**Crystals of the CsCl type: Fermi velocity and density of states near the Fermi level**

This table contains calculated Fermi velocity and density of states near the Fermi level for 9 crystals of the CsCl type. Method: WC. Program: FLEUR. Lattice parameters and atomic positions come from an earlier relaxation with r2SCAN. The mean atomic mass follows directly from the formula of each crystal and is not a result of the calculations.

| crystal | mean Fermi velocity (×10⁵ m/s) | mean atomic mass (u) | DOS within 0.2 eV of the Fermi level (states/eV per atom) |
|---|---|---|---|
| MgAg | 13.2 | 66.09 | 0.3 |
| FeNi | 2.4 | 57.27 | 1.6 |
| ScAg | 4.3 | 76.41 | 0.9 |
| CdAu | 15.0 | 154.69 | 0.2 |
| HfPd | 5.5 | 142.46 | 0.9 |
| FePt | 3.1 | 125.46 | 1.4 |
| TiPd | 3.6 | 77.14 | 1.6 |
| CdAg | 15.5 | 110.14 | 0.3 |
| FePd | 2.8 | 81.13 | 1.4 |

FeNi has the lowest Fermi velocity in the table, at 2.4 ×10⁵ m/s. The highest Fermi velocity, 15.5 ×10⁵ m/s, is found for CdAg. The table shows a tendency for the Fermi velocity to be lower in crystals whose density of states near the Fermi level is higher. An exception is TiPd: its density of states near the Fermi level is higher than that of FePd (1.6 states/eV per atom against 1.4 states/eV per atom), but its Fermi velocity is higher (3.6 ×10⁵ m/s against 2.8 ×10⁵ m/s).